Crystals of space group Cmmm: density of states near the Fermi level, Fermi velocity and formation energy

We calculated the density of states near the Fermi level, Fermi velocity and formation energy of 14 crystals of space group Cmmm with r2SCAN, using GPAW. The results are summarized in the table. Unlike the other columns, the mean atomic mass is taken from the formula, not calculated.

\begin{tabular}{lrrrr}
\hline
crystal & DOS within 0.2 eV of the Fermi level (states/eV per atom) & mean atomic mass (u) & mean Fermi velocity (×10⁵ m/s) & formation energy (eV/atom) \\
\hline
AuPt3 & 1.1 & 196 & 4.0 & 0.046 \\
AuRh3 & 1.6 & 126 & 3.2 & 0.195 \\
CuIr & 1.0 & 128 & 4.0 & 0.193 \\
PtIr & 1.1 & 194 & 5.9 & 0.222 \\
Cu2SnSb & 0.4 & 92 & 10.7 & 0.343 \\
GaMo3 & 0.5 & 89 & 5.6 & -0.009 \\
AuPd3 & 1.4 & 129 & 2.8 & -0.034 \\
NbW & 0.7 & 138 & 7.1 & -0.046 \\
TiW & 1.3 & 116 & 4.2 & 0.008 \\
HfSi & 0.4 & 103 & 5.4 & -0.451 \\
NbRe3 & 0.9 & 163 & 5.5 & 0.064 \\
VW3 & 0.5 & 151 & 6.1 & -0.057 \\
In3Ag & 0.4 & 113 & 11.9 & 0.039 \\
InCu2Sn & 0.3 & 90 & 11.1 & 0.212 \\
\hline
\end{tabular}

- In most cases, a crystal whose Fermi velocity is higher has a lower density of states near the Fermi level.
- The trend does not hold for NbW and HfSi. Although NbW has a higher Fermi velocity (7.1 ×10⁵ m/s versus 5.4 ×10⁵ m/s), its density of states near the Fermi level is higher, at 0.7 states/eV per atom compared with 0.4 states/eV per atom.
- PtIr and NbRe3 likewise depart from the pattern. The Fermi velocity is higher for PtIr (5.9 ×10⁵ m/s) than for NbRe3 (5.5 ×10⁵ m/s), whereas the density of states near the Fermi level is higher for PtIr (1.1 states/eV per atom) than for NbRe3 (0.9 states/eV per atom).
- On average, the Fermi velocity is 3.3 ×10⁵ m/s for the 3 crystals that contain gold, and 7.0 ×10⁵ m/s for the rest.